# Computed surface energy and mean nearest-neighbour distance for a set of films with (10-10) faces

The data set covers 9 films with (10-10) faces. For each of them the surface energy and mean nearest-neighbour distance were calculated in UPET 0.3.1 with PET-OMAD-S, and the results are listed in the table.

| crystal | crystal structure | film | surface energy (J/m²) | mean nearest-neighbour distance (Å) |
|---|---|---|---|---|
| Zr(10-10) | hcp | 11.0 Å | 1.70 | 3.0571 |
| MgZnCdTe3(10-10) | P6_3mc | 7.7 Å | 0.25 | 2.6762 |
| PtSb2(10-10) | P-3m1 | 6.9 Å | 0.79 | 2.6188 |
| Ru(10-10) | hcp | 7.0 Å | 3.18 | 2.5962 |
| TiPdGe(10-10) | P-62m | 13.2 Å | 1.72 | 2.5312 |
| Pd2Si(10-10) | P-62m | 5.6 Å | 1.73 | 2.3958 |
| NbN(10-10) | NiAs type | 5.2 Å | 1.85 | 2.1109 |
| TaNbC2(10-10) | R-3m | 5.5 Å | 3.57 | 2.0515 |
| BP(10-10) | wurtzite | 11.0 Å | 1.75 | 1.9091 |

The surface energy ranges from 0.25 J/m² for MgZnCdTe3(10-10) up to 3.57 J/m² for TaNbC2(10-10). Looking at the surface energy and the mean nearest-neighbour distance side by side, one tends to fall as the other rises: a higher surface energy mostly comes with a smaller mean nearest-neighbour distance. Set against Pd2Si(10-10), Ru(10-10) breaks the pattern: with 3.18 J/m² its surface energy is higher than the 1.73 J/m² of Pd2Si(10-10), but with 2.5962 Å its mean nearest-neighbour distance is larger than the 2.3958 Å of Pd2Si(10-10).